Crystals of space group P-4m2 compared by heat capacity at 300 K, linear thermal expansion coefficient at 300 K, Grüneisen parameter and estimated Vickers hardness

The following table gathers the heat capacity at 300 K, linear thermal expansion coefficient at 300 K, Grüneisen parameter and estimated Vickers hardness of 13 crystals of space group P-4m2. All values come from calculations with PBEsol, carried out in VASP.

| crystal | isobaric heat capacity at 300 K (J/(K·mol of atoms)) | linear thermal expansion at 300 K (×10⁻⁶/K) | Grüneisen parameter at 300 K | estimated Vickers hardness (GPa) |
|---|---|---|---|---|
| GaBN2 | 14.1 | 3.62 | 1.03 | 27 |
| AlBN2 | 13.0 | 3.32 | 1.00 | 27 |
| B2PN | 13.0 | 3.45 | 0.95 | 32 |
| AlGa3Sb4 | 23.6 | 5.96 | 0.69 | 5 |
| AlGa2InAs4 | 23.2 | 5.41 | 0.67 | 6 |
| AlGa3P4 | 21.6 | 4.50 | 0.65 | 8 |
| SiGe2Sn | 22.9 | 5.12 | 0.64 | 6 |
| AlGa2InP4 | 21.8 | 4.45 | 0.63 | 7 |
| In4AsP3 | 23.0 | 4.66 | 0.61 | 5 |
| AlIn3As4 | 23.5 | 4.85 | 0.60 | 4 |
| InB3P4 | 17.7 | 2.59 | 0.49 | 12 |
| Si7Sn | 20.7 | 2.92 | 0.46 | 8 |
| Si7C | 19.4 | 2.53 | 0.44 | 10 |

In the table, B2PN has the highest estimated Vickers hardness and AlIn3As4 the lowest, with values of 32 GPa and 4 GPa respectively. The table suggests that the estimated Vickers hardness generally runs against the heat capacity at 300 K: crystals whose heat capacity at 300 K is higher mostly have an estimated Vickers hardness that is lower. Looking closely, AlGa3Sb4 and AlIn3As4 do not fit the pattern. The heat capacity at 300 K is 23.6 J/(K·mol of atoms) for AlGa3Sb4 and 23.5 J/(K·mol of atoms) for AlIn3As4, while the estimated Vickers hardness is 5 GPa for AlGa3Sb4 and 4 GPa for AlIn3As4, so the estimated Vickers hardness of AlGa3Sb4 is higher. The 3 crystals that contain nitrogen have a mean estimated Vickers hardness of 29 GPa, while the remaining ones average 7 GPa.